Density, formation energy and volume per atom of crystals that contain indium

Below are density, formation energy and volume per atom of 14 crystals that contain indium. None of the values is measured. They were computed in VASP 6.6.1 with PBE+D3(BJ).

| crystal | structure | density (g/cm³) | formation energy (eV/atom) | volume per atom (Å³) |
|---|---|---|---|---|
| InB2N3 | P-6m2 | 4.243 | 0.1037 | 11.639 |
| GaIn5Bi5Sb | Pmm2 | 8.793 | 0.0013 | 28.493 |
| AlInTeSe2 | Cm | 5.572 | −0.4784 | 25.472 |
| AlIn4SbAs4 | I-4 | 5.318 | −0.1809 | 28.341 |
| In2Te3 | R-3m | 6.784 | −0.2482 | 29.981 |
| AlInO3 | cubic perovskite | 6.265 | −1.9375 | 10.061 |
| InB5P6 | Amm2 | 2.924 | 0.2931 | 16.785 |
| In2AuBi2 | I4mm | 10.846 | 0.0004 | 25.861 |
| In2Au3SnBi3 | P3m1 | 10.997 | −0.0885 | 26.278 |
| ScInSe3 | P3m1 | 5.026 | −1.0814 | 26.212 |
| In8Te3Se3S2 | Pm | 5.394 | −0.4068 | 30.834 |
| AlIn2Te2S2 | P3m1 | 5.006 | −0.4133 | 27.291 |
| Ga3InSe4 | P1 | 5.561 | −0.4766 | 23.886 |
| LiInBr4 | P3m1 | 4.799 | −0.9992 | 25.453 |

There is no clear pattern between the volume per atom and the formation energy in this data.